We calculate volume per atom and minimum direct gap for 20 crystals of three elements with RPBE, running GPAW, and list the results below. The column of mean atomic mass comes from the chemical formula alone. Calculated with RPBE, volumes are usually slightly too large and densities slightly too low.

| crystal | volume per atom (Å³) | minimum direct gap (eV) | mean atomic mass (u) |
|---|---|---|---|
| ScNbO4 (P-4m2) | 11.098 | 2.116 | 33.64 |
| CaTiO3 (cubic perovskite) | 12.071 | 2.354 | 27.19 |
| HfTiO4 (I-4m2) | 13.336 | 2.452 | 48.39 |
| Ga2InN3 (Imm2) | 13.615 | 0.471 | 49.38 |
| Ru4Si3Ge (R3) | 13.845 | 0.284 | 70.15 |
| YInN2 (R-3m) | 14.057 | 1.649 | 57.94 |
| ZnCdO2 (Pmc2_1) | 14.940 | 0.179 | 52.45 |
| BaSnO3 (cubic perovskite) | 14.958 | 0.778 | 60.81 |
| BaZrO3 (cubic perovskite) | 15.451 | 3.409 | 55.31 |
| NaSbF4 (R-3m) | 15.728 | 3.717 | 36.79 |
| Y2GaN3 (P3m1) | 16.671 | 1.245 | 48.26 |
| ZnBeS2 (P-4m2) | 17.768 | 3.233 | 34.63 |
| SiGeO4 (F-43m) | 19.914 | 3.663 | 27.45 |
| TiSiO4 (F-43m) | 21.486 | 4.147 | 23.32 |
| Ga3AsP2 (Imm2) | 22.712 | 0.889 | 57.67 |
| HfSiO4 (F-43m) | 24.162 | 4.720 | 45.10 |
| Zn2TeSe (P3m1) | 27.529 | 0.528 | 84.33 |
| CdHgS2 (P-4m2) | 27.572 | 0.351 | 94.28 |
| ZnCd2Se3 (I-4m2) | 28.604 | 0.687 | 87.85 |
| Pb2SbBr (P3m1) | 41.961 | 0.656 | 154.02 |

We see a general tendency for a higher mean atomic mass to go with a smaller minimum direct gap. ZnCd2Se3 and ZnCdO2 do not fit the tendency. With the higher mean atomic mass (87.85 u against 52.45 u), ZnCd2Se3 still has the larger minimum direct gap (0.687 eV against 0.179 eV).

Likewise, the comparison of HfSiO4 with CaTiO3 runs against the tendency. HfSiO4 has the higher mean atomic mass, 45.10 u compared with 27.19 u, but its minimum direct gap of 4.720 eV is larger than the 2.354 eV we compute for CaTiO3. Among these crystals, HfSiO4 shows the largest minimum direct gap (4.720 eV), while ZnCdO2 shows the smallest (0.179 eV). Mean minimum direct gap: 0.406 eV for the 3 crystals that contain cadmium, 2.136 eV for all others.